# Computed density and lattice parameter a of crystals of space group Fd-3m that contain nitrogen

This table collects calculated density and lattice parameter a for 9 crystals of space group Fd-3m that contain nitrogen. The method throughout is MACE-MPA-0, and the program is MACE. The mean atomic mass listed here follows from the formula alone and is not an output of the calculations.

```
crystal  density (g/cm³)  a (Å)  mean atomic mass (u)
Hf3N4               10.7   9.02                  84.5
Fe3Mo3N              9.3  11.04                  67.1
Sn3N4                7.4   9.06                  58.9
Zr3N4                5.7   9.18                  47.1
TiNbN2               6.9   8.67                  42.2
Ge3N4                6.3   8.32                  39.1
ScGaN2               5.6   8.79                  35.7
ScAlN2               4.1   8.63                  25.0
Si3N4                3.9   7.81                  20.0
```

As a rule, crystals with a larger lattice parameter a also have a higher mean atomic mass, though the tendency is not strict. One exception is Zr3N4. Its lattice parameter a is larger than that of Hf3N4 (9.18 Å against 9.02 Å), yet its mean atomic mass is lower (47.1 u against 84.5 u). The lattice parameter a rises at every step along Si3N4 7.81 Å, Ge3N4 8.32 Å, Sn3N4 9.06 Å. In this series one element is replaced by the next one down its group, and nothing else changes.